For 16 copper-doped crystals, the change in volume per atom and distance to the site's neighbours were calculated with MACE-MPA-0 using MACE 0.3.16, and the results are collected in the table below.

| crystal | crystal structure | defect | change in volume (%) | mean distance to neighbours (Å) |
|---|---|---|---|---|
| SnO2 | P4_2/mnm | Cu-doped, cell of 24 atoms | −2.3 | 2.02 |
| La2MgMnO6 | R-3 | Cu-doped, cell of 40 atoms | 0.0 | 2.06 |
| BeCdGe2P4 | I-4 | Cu-doped, cell of 40 atoms | −2.3 | 2.29 |
| ZnS | P6_3mc | Cu-doped, +1.6% biaxial strain in the (0001) plane, cell of 32 atoms | 0.0 | 2.32 |
| CdS | R3m | Cu-doped, −0.75% biaxial strain in the (111) plane, cell of 32 atoms | −1.3 | 2.32 |
| MgZnCd2S4 | P3m1 | Cu-doped, cell of 32 atoms | −0.1 | 2.39 |
| PdSe | P4_2/m | Cu-doped, cell of 32 atoms | −0.4 | 2.47 |
| Pd2Si | antifluorite | Cu-doped, cell of 24 atoms | −0.4 | 2.48 |
| SrZn2P2 | P-3m1 | Cu-doped, cell of 30 atoms | −0.3 | 2.48 |
| Nb4NiSi | P4/mcc | Cu-doped, cell of 24 atoms | 0.4 | 2.63 |
| HgTe | zinc blende | Cu-doped, cell of 32 atoms | −2.8 | 2.63 |
| AlNi | R-3m | Cu-doped, +1.6% biaxial strain in the (0001) plane, cell of 32 atoms | 0.4 | 2.65 |
| MgTe | wurtzite | Cu-doped, cell of 36 atoms | −0.2 | 2.66 |
| MgAl2C2 | P-3m1 | Cu-doped, cell of 45 atoms | 0.8 | 2.69 |
| LiZnFe2As2 | P4mm | Cu-doped, cell of 24 atoms | −0.6 | 2.69 |
| ZrAg5 | P4/mmm | Cu-doped, cell of 24 atoms | −1.0 | 2.95 |

Of the crystals listed, Cu-doped MgAl2C2 has the largest change in volume per atom (0.8 %) and Cu-doped HgTe the smallest (−2.8 %). Sorting by change in volume per atom does not bring the distance to the site's neighbours into any recognisable order. The 4 crystals that contain magnesium have a mean change in volume per atom of 0.1 %, compared with −0.9 % for the rest.